The table below covers 8 films that contain tungsten. Its columns give the ionisation energy, band gap and surface energy. None of these values was measured. They come from PBE calculations in VASP.

| crystal | crystal structure | film | ionisation energy (eV) | band gap (eV) | surface energy (J/m²) |
|---|---|---|---|---|---|
| BaWO4(001) | I4_1/a | 6.5 Å | 6.8 | 4.6 | 0.33 |
| Li4WO4(101) | I4/m | 5.9 Å | 3.7 | 1.4 | 0.43 |
| ZnWO4(001) | P2/c | 5.0 Å | 7.8 | 3.9 | 0.48 |
| La2WO6(11-20) | R-3 | 9.6 Å | 5.8 | 3.0 | 0.61 |
| TiWO4(001) | P2/c | 9.8 Å | 5.2 | 0.5 | 0.67 |
| Sr2ZnWO6(010) | P2_1/c | 8.5 Å | 5.8 | 2.3 | 0.94 |
| HfWO4(100) | P2_1 | 9.9 Å | 4.6 | 0.3 | 1.06 |
| In2WO6(001) | P4_2/mnm | 9.6 Å | 4.9 | 1.4 | 1.07 |

- Crystals with a higher ionisation energy tend to have a larger band gap as well.
- Take TiWO4(001) and Li4WO4(101). The ionisation energy of TiWO4(001) is higher, 5.2 eV against 3.7 eV. But its band gap is smaller, 0.5 eV against 1.4 eV.
- The highest ionisation energy belongs to ZnWO4(001) (7.8 eV). The lowest ionisation energy belongs to Li4WO4(101) (3.7 eV).